The table below lists effective electron mass and Poisson's ratio for 8 crystals that contain aluminium, all calculated with PBEsol in the unnamed plane-wave code.

| crystal | structure | electron mass (mₑ) | Poisson's ratio |
|---|---|---|---|
| AlGaInB5N8 | Pm | 0.8 | 0.293 |
| Sc2AlIn2N5 | C2/m | 0.5 | 0.241 |
| Al4GaN5 | R-3m | 0.4 | 0.183 |
| Na2Al3AgO6 | C2/c | 0.4 | 0.292 |
| Al4SbAs2P | P3m1 | 0.2 | 0.278 |
| Mg2AlCuTe4 | I-42m | 0.1 | 0.340 |
| AlGaSbP | I-4m2 | 0.1 | 0.262 |
| Al2Ga2SbAs3 | Amm2 | 0.1 | 0.262 |

AlGaInB5N8 and Na2Al3AgO6 have nearly the same Poisson's ratio, 0.293 and 0.292, but clearly different effective electron masses, 0.8 mₑ and 0.4 mₑ. The Poisson's ratio gives little guide to the effective electron mass here. A mean effective electron mass of 0.6 mₑ holds for the 3 crystals that contain nitrogen. For the remaining crystals it is 0.2 mₑ.